I ran r2SCAN+D3(BJ) calculations in the unnamed code for 16 crystals that contain oxygen, and the table below gives the formation energy, effective hole mass and effective electron mass that came out of them.

| crystal | structure | formation energy (eV/atom) | hole mass (mₑ) | electron mass (mₑ) |
|---|---|---|---|---|
| CaBiAsO6 | P312 | −1.718 | 3.82 | 0.46 |
| BaSr3O8 | Immm | −2.132 | 2.54 | 0.60 |
| MgHfSi2O7 | C2 | −3.282 | 2.49 | 0.73 |
| Y2ReO5 | P4/n | −3.125 | 1.77 | 0.99 |
| Na2Al3AgO6 | C2/c | −2.573 | 1.72 | 0.46 |
| BaSrHf2O6 | Cmmm | −3.683 | 1.60 | 0.49 |
| TiCd2SiO6 | Fm-3m | −2.306 | 1.37 | 0.25 |
| ScZn3InO6 | R3m | −2.142 | 1.13 | 0.26 |
| LaAl2BiO6 | P4/nbm | −2.979 | 1.05 | 0.59 |
| ZnSn3O4 | I4mm | −1.342 | 1.01 | 0.33 |
| ZrTiZn2O6 | C2/m | −2.692 | 0.92 | 1.27 |
| CdSnO2 | P2_1/m | −1.260 | 0.88 | 0.40 |
| SrZnSO | Cmcm | −2.096 | 0.67 | 0.41 |
| Cu2Bi2SeSO2 | P4mm | −0.784 | 0.65 | 0.27 |
| ZnSn3O4 | Pmm2 | −1.334 | 0.54 | 0.47 |
| Zn3CdS2O2 | Amm2 | −1.182 | 0.47 | 0.19 |

No crystal in the table has an effective electron mass above that of ZrTiZn2O6, which is 1.27 mₑ, or below that of Zn3CdS2O2, which is 0.19 mₑ. The formation energy tends to move opposite to the effective electron mass, in the sense that crystals whose effective electron mass is larger mostly have a lower formation energy. Not every pair fits, though. ZnSn3O4 (Pmm2) has an effective electron mass of 0.47 mₑ and TiCd2SiO6 one of 0.25 mₑ, so ZnSn3O4 (Pmm2) is the one with the larger effective electron mass, and still its formation energy of −1.334 eV/atom is higher than the −2.306 eV/atom of TiCd2SiO6. Among the crystals that contain cadmium, of which there are 3, the mean effective electron mass comes to 0.28 mₑ. The other crystals have a mean of 0.56 mₑ.